Formation energy and density of states near the Fermi level for a set of crystals that contain lanthanum

Calculations with PBE in VASP 6.6.1 were carried out for 10 crystals that contain lanthanum, and the resulting formation energy and density of states near the Fermi level are tabulated below. The column of mean atomic masses was derived from the formulas, not from the calculations.

| crystal | structure | formation energy (eV/atom) | mean atomic mass (u) | DOS within 0.2 eV of the Fermi level (states/eV per atom) |
|---|---|---|---|---|
| La2Tl2Sb2O | Imm2 | −1.1313 | 135 | 0.274 |
| La2Sb | I4/mmm | −0.9114 | 133 | 1.368 |
| LaAuSi | I4_1md | −0.8508 | 121 | 0.730 |
| LaRe2SiC | Cmcm | −0.4289 | 110 | 0.498 |
| LaScTe | P4/nmm | −0.9580 | 104 | 0.907 |
| La2SnO4 | I4/mmm | −2.2706 | 66 | 0.370 |
| KLaTa2O6 | P4/mmm | −2.7876 | 64 | 0.289 |
| SrLaSn2O6 | R32 | −2.2634 | 56 | 0.112 |
| LaScRu2O6 | R3 | −2.0899 | 48 | 0.477 |
| CaLaTi2O6 | Fm-3m | −3.1838 | 37 | 0.265 |

If the crystals are compared pairwise, the one with the higher formation energy mostly also has the higher density of states near the Fermi level. An exception to this is found in La2Tl2Sb2O and La2SnO4. The formation energy of La2Tl2Sb2O is higher (−1.1313 eV/atom against −2.2706 eV/atom), yet its density of states near the Fermi level is lower, at 0.274 states/eV per atom compared with 0.370 states/eV per atom. At one end of the range lies La2Sb, whose density of states near the Fermi level of 1.368 states/eV per atom is the highest in the table. At the other end lies SrLaSn2O6, with 0.112 states/eV per atom. Averaged over the 6 crystals that contain oxygen, the density of states near the Fermi level comes to 0.298 states/eV per atom, against 0.876 states/eV per atom for the crystals that do not.